### Values of effective electron mass, effective hole mass and band gap obtained for crystals that contain oxygen

For 12 crystals that contain oxygen, the effective electron mass, effective hole mass and band gap were calculated with PBE using FLEUR, and the results are given in the following table. Relaxation of the crystal structures had been carried out beforehand with PBEsol.

```
crystal,structure,electron mass (mₑ),hole mass (mₑ),band gap (eV)
LaScO3,P3m1,1.1,2.0,3.6
GeTeO4,Cmmm,0.9,0.6,0.5
SrLaGaO4,I4mm,0.7,2.2,3.3
LaYSc2O6,P4/mmm,0.6,0.7,2.6
Y2ScAlO6,P4/mmm,0.5,0.8,2.4
LuScAl2O6,P-3m1,0.4,1.1,4.0
MgSiO3,R32,0.4,2.7,5.1
TaAgO3,cubic perovskite,0.3,1.6,1.8
Mg2GeO4,spinel,0.3,0.9,3.3
CaZnO2,R-3m,0.3,0.8,2.9
MgSnO3,R-3,0.3,1.8,2.8
MgZn2CdO4,I-42m,0.2,0.6,0.9
```

On the whole, where the effective hole mass was larger, the band gap was larger too. This tendency did not hold for TaAgO3 and CaZnO2. Although TaAgO3 had the larger effective hole mass (1.6 mₑ against 0.8 mₑ), its band gap of 1.8 eV was smaller than the 2.9 eV of CaZnO2.